This table covers 10 crystals of three elements. For each crystal it gives the elastic constant C12 and density. The values come from calculations with PBEsol, run in GPAW.

| crystal | structure | C12 (GPa) | density (g/cm³) |
|---|---|---|---|
| LiFePt2 | P4/mmm | 135.62 | 14.051 |
| ZrHf3N4 | P-6m2 | 151.56 | 12.297 |
| AlRu2W | Heusler | 267.22 | 12.243 |
| Ta2Al3Ir | P6_3/mmc | 112.92 | 11.586 |
| Hg2SeS | R3m | 44.56 | 7.788 |
| ZnSnO3 | R32 | 155.23 | 6.788 |
| PbSnS2 | R-3m | 30.50 | 6.594 |
| Li2MgPb | P6_3/mmc | 28.74 | 4.603 |
| KSnAs | P6_3mc | 18.93 | 4.186 |
| CsNa2Sb | Heusler | 9.27 | 3.923 |

In most cases, the crystal with the higher density also has the higher elastic constant C12. Compare LiFePt2 with AlRu2W. The density is higher for LiFePt2 (14.051 g/cm³ against 12.243 g/cm³). The elastic constant C12 is lower for LiFePt2 (135.62 GPa against 267.22 GPa). This runs against the tendency. The highest elastic constant C12 belongs to AlRu2W. The lowest elastic constant C12 belongs to CsNa2Sb.